# Minimum direct gap and lattice parameter c for a set of crystals of space group I-42d that contain selenium

We report here the minimum direct gap and lattice parameter c of 6 crystals of space group I-42d that contain selenium. Each value comes from a WC calculation run in GPAW.

```json
[
  {"crystal": "AlAgSe2", "minimum direct gap (eV)": 1.039, "c (Å)": 11.0286},
  {"crystal": "LiInSe2", "minimum direct gap (eV)": 1.568, "c (Å)": 11.6649},
  {"crystal": "LiAlSe2", "minimum direct gap (eV)": 2.902, "c (Å)": 10.6760},
  {"crystal": "LiGaSe2", "minimum direct gap (eV)": 2.052, "c (Å)": 10.7940},
  {"crystal": "GaAgSe2", "minimum direct gap (eV)": 0.164, "c (Å)": 11.1423},
  {"crystal": "SiSe2", "minimum direct gap (eV)": 2.293, "c (Å)": 9.0876}
]
```

There is a general tendency for the lattice parameter c to be smaller in crystals whose minimum direct gap is larger. An exception is found in LiInSe2 and AlAgSe2. The minimum direct gap is 1.568 eV for LiInSe2 and 1.039 eV for AlAgSe2, so LiInSe2 has the larger minimum direct gap, while its lattice parameter c, 11.6649 Å, is larger than that of AlAgSe2, 11.0286 Å. The lattice parameter c ranges from 9.0876 Å for SiSe2 to 11.6649 Å for LiInSe2. For LiAlSe2 10.6760 Å, LiGaSe2 10.7940 Å, LiInSe2 11.6649 Å, where a single element is exchanged for heavier members of its group, each step raises the lattice parameter c.